# Calculated mean nearest-neighbour distance and bulk modulus of crystals of three elements

For 11 crystals of three elements, VASP calculations at the r2SCAN level give the mean nearest-neighbour distance and bulk modulus shown below.

```
crystal   structure  mean nearest-neighbour distance (Å)  bulk modulus (GPa)
AlGa3Sb4         Cm                                2.658                  54
Sc2GaN3      I4/mmm                                2.149                 210
Be2TeSe       I-42d                                2.305                  69
Ca2CuO3        Immm                                2.053                 125
CaSnSe2      P4/mmm                                2.992                  53
Pb2SeS        P-3m1                                3.031                  55
K5Sr2P3      I4/mmm                                3.295                  22
MgCdSe2       P-3m1                                2.788                  68
InCuSe2       I-42d                                2.473                  62
Ta3NbC4       Pm-3m                                2.235                 334
TlAgO2         R-3m                                2.122                 105
```

- Of all entries, K5Sr2P3 has the largest mean nearest-neighbour distance (3.295 Å) and Ca2CuO3 the smallest (2.053 Å).
- Crystals with a larger mean nearest-neighbour distance mostly have a lower bulk modulus.
- Compare Ta3NbC4 with Ca2CuO3. With 2.235 Å, Ta3NbC4 has the larger mean nearest-neighbour distance (against 2.053 Å), yet its bulk modulus of 334 GPa is higher than the 125 GPa of Ca2CuO3.